## Crystals that contain boron and their calculated maximum zone-centre phonon frequency without LO shift and formation energy

Listed here are 7 crystals that contain boron with their maximum zone-centre phonon frequency without LO shift and formation energy, calculated at the MACE-MPA-0 level using MACE.

| crystal | structure | max. phonon at Γ, no LO shift (cm⁻¹) | formation energy (eV/atom) |
|---|---|---|---|
| YSc3B2N6 | Cm | 1713 | -1.3332 |
| MnFeB2 | I-4m2 | 781 | -0.4623 |
| VBC2 | R3m | 623 | 0.3470 |
| FeCoB2 | P2_1/m | 702 | -0.3699 |
| Ca4B3SbO10 | Cm | 1307 | -2.8032 |
| YSc4BN6 | P4mm | 1020 | -1.2996 |
| LiB | NiAs type | 1175 | -0.1740 |

Crystals with a higher maximum zone-centre phonon frequency without LO shift mostly have a lower formation energy. LiB does not fit this tendency: its maximum zone-centre phonon frequency without LO shift is higher than that of MnFeB2 (1175 cm⁻¹ against 781 cm⁻¹), yet its formation energy is higher (-0.1740 eV/atom against -0.4623 eV/atom). The formation energy ranges from -2.8032 eV/atom for Ca4B3SbO10 to 0.3470 eV/atom for VBC2.